Calculations with rSCAN in VASP supply the band gaps of the 10 crystals of space group R3m shown below. Structural relaxation preceded these calculations and was carried out with r2SCAN. The column of mean atomic mass is derived from the chemical formulae rather than from the calculations.

\begin{tabular}{lrr}
\hline
crystal & mean atomic mass (u) & band gap (eV) \\
\hline
ZrSiC2 & 36 & 1.268 \\
B5SbAs2P2 & 39 & 0.585 \\
Ga2In3As3P2 & 77 & 0.461 \\
Si3Sn & 51 & 0.338 \\
B7Sb3P4 & 40 & 0.253 \\
InBSb2 & 92 & 0.000 \\
NiCu2Ag3Sn2 & 93 & 0.000 \\
HfTiV2Si4 & 55 & 0.000 \\
HfTiNb2Si4 & 66 & 0.000 \\
HfTiTa2Si4 & 88 & 0.000 \\
\hline
\end{tabular}

- The 3 crystals that contain titanium have a mean band gap of 0.000 eV, while the remaining crystals have a mean of 0.415 eV.
- As a rule, the mean atomic mass and the band gap move in opposite directions in this table, although individual crystals may depart from this.
- An exception is found in Ga2In3As3P2 and B7Sb3P4. The mean atomic mass of Ga2In3As3P2 is higher (77 u against 40 u), but its band gap, at 0.461 eV, is larger than that of B7Sb3P4, at 0.253 eV.